For 8 crystals of two elements, the minimum direct gap, mean nearest-neighbour distance, static permittivity and density given below were calculated with PBE+D3(BJ)-ATM using the unnamed plane-wave code.

| crystal | minimum direct gap (eV) | mean nearest-neighbour distance (Å) | static relative permittivity | density (g/cm³) |
|---|---|---|---|---|
| La2O3 (P-3m1) | 3.966 | 2.432 | 27.6 | 6.636 |
| AlN (P6_3/mmc) | 3.425 | 1.903 | 22.1 | 3.488 |
| Y2O3 (P-3m1) | 4.546 | 2.269 | 20.2 | 5.551 |
| GeO2 (rutile) | 1.384 | 1.895 | 14.7 | 6.030 |
| GaN (wurtzite) | 1.829 | 1.956 | 10.6 | 6.018 |
| AlN (wurtzite) | 4.190 | 1.891 | 8.6 | 3.257 |
| BN (wurtzite) | 8.298 | 1.561 | 6.8 | 3.495 |
| SiO2 (P3_121) | 6.096 | 1.624 | 4.7 | 2.624 |

La2O3 has the highest static permittivity in the table, 27.6, and SiO2 the lowest, 4.7. Crystals with a higher static permittivity mostly have a larger mean nearest-neighbour distance as well. For AlN (P6_3/mmc) and Y2O3, the static permittivity is 22.1 and 20.2, and the mean nearest-neighbour distance is 1.903 Å and 2.269 Å. Here the crystal with the higher static permittivity has the smaller mean nearest-neighbour distance, against the tendency.